We used CP2K 2026.2 with PBE to calculate the effective electron mass, transverse speed of sound and Young's modulus of 10 crystals that contain sulfur. The table shows the values.

```
crystal            structure  electron mass (mₑ)  transverse speed of sound (km/s)  Young's modulus (GPa)
NbAg3S4                P-43m                 1.3                              1.72                  29.71
Li3NbTe2S2              Cmm2                 1.3                              1.45                  14.75
LaSc2S4Br             P4/mmm                 0.7                              2.24                  41.99
SrHfS3      cubic perovskite                 0.2                              2.89                 105.00
ScAgS2                   R3m                 0.7                              2.32                  61.70
FeS2                    Pnnm                 1.5                              5.09                 293.44
LiInS2                  P3m1                 0.2                              2.10                  37.47
Cd2TeS                 P-4m2                 0.1                              1.72                  40.85
AgSbS2                   R3m                 0.2                              1.74                  41.54
SiGeS4                   I-4                 1.0                              2.52                  40.49
```

- FeS2 has the largest effective electron mass, at 1.5 mₑ, and Cd2TeS the smallest, at 0.1 mₑ.
- Across the table, the transverse speed of sound does not predict the effective electron mass in any clear way.
- NbAg3S4 and AgSbS2 are close in transverse speed of sound (1.72 km/s, 1.74 km/s) but not in effective electron mass (1.3 mₑ, 0.2 mₑ).